Values of elastic constant C33 and Debye temperature in crystals of space group I4/mmm

Below you will find 10 crystals of space group I4/mmm, each with its elastic constant C33 and Debye temperature as calculated in GPAW with PBE.

```
crystal     C33 (GPa)  elastic Debye temperature (K)
K2MgI4             24                         119.71
Nb2Mo             304                         329.87
CsK3I2Br2          28                         126.01
Sr4Sb2O            72                         256.12
K5Ca2P3            38                         280.73
TaMo2             403                         387.29
Zr3TiH8           137                         332.90
CsRb3I2Br2         24                         111.82
VAl3              260                         690.69
NbRe2             456                         377.30
```

The Debye temperature is highest for VAl3 (690.69 K) and lowest for CsRb3I2Br2 (111.82 K). The elastic constant C33 and the Debye temperature mostly move together in this table, with a higher elastic constant C33 usually meaning a higher Debye temperature. Compare NbRe2 with VAl3: the elastic constant C33 is 456 GPa for NbRe2 and 260 GPa for VAl3, so NbRe2 has the higher elastic constant C33. Even so, its Debye temperature of 377.30 K is lower than the 690.69 K of VAl3.